Table of elastic constant C33, elastic constant C44 and density for crystals of three elements

Listed below are the elastic constant C33, elastic constant C44 and density of 7 crystals of three elements. The numbers come from calculations with PET-OMat-S as the method and UPET as the code.

```
crystal             C33 (GPa)  C44 (GPa)  density (g/cm³)
Mn3Co3Si2 (P-4m2)         189     111.16            7.287
ScTaC2 (P6_3/mmc)         329     113.12            8.771
CsZrCl3 (P6_3/mmc)         59       8.20            3.556
Ta4WN5 (P-6m2)            715     169.68           14.956
Sc5As4Se (I4/m)           193      39.11            4.852
CdCo2O3 (I-4m2)           123      39.31            5.626
CdCu2O3 (I-4m2)            84      30.13            6.277
```

As a rule, where the density is higher, the elastic constant C44 is higher too. Compare CdCu2O3 with Sc5As4Se: although CdCu2O3 has the higher density, 6.277 g/cm³ as opposed to 4.852 g/cm³, its elastic constant C44 (30.13 GPa) is lower than that of Sc5As4Se (39.11 GPa).